### Longitudinal speed of sound, Poisson's ratio, Young's modulus and elastic constant C11 of crystals that contain niobium

The table lists the longitudinal speed of sound, Poisson's ratio, Young's modulus and elastic constant C11 of 12 crystals that contain niobium, calculated with PBEsol in VASP 6.6.1.

```
crystal                    longitudinal speed of sound (km/s)  Poisson's ratio  Young's modulus (GPa)  C11 (GPa)
NbAu3Te3Se (R3m)                                          2.7            0.266                     47      56.61
YNb (WC type)                                             4.2            0.387                     59     107.61
NbCoSb (half-Heusler)                                     5.4            0.331                    177     293.25
NbFeCoSi (F-43m)                                          6.6            0.351                    213     313.60
NbAl3Ni2 (P4/mmm)                                         6.8            0.282                    218     271.59
TiNbSi (P-62m)                                            7.1            0.278                    241     303.16
NbSi3C4 (P-4m2)                                           9.0            0.305                    245     416.45
NbAs (NiAs type)                                          6.1            0.259                    251     223.50
NaNbO3 (cubic perovskite)                                 8.7            0.265                    274     435.99
ZrNb3Al2C2 (P3m1)                                         7.2            0.226                    282     316.42
NbAlFe2 (Heusler)                                         7.3            0.253                    339     414.52
Nb2W2CN (P4mm)                                            6.6            0.266                    446     538.30
```

Compared pair by pair, the crystal whose longitudinal speed of sound is higher usually has the higher elastic constant C11 too. ZrNb3Al2C2 and Nb2W2CN go against this tendency. ZrNb3Al2C2 has the higher longitudinal speed of sound (7.2 km/s against 6.6 km/s), yet its elastic constant C11 is lower: 316.42 GPa against 538.30 GPa. The longitudinal speed of sound is highest for NbSi3C4, at 9.0 km/s, and lowest for NbAu3Te3Se, at 2.7 km/s.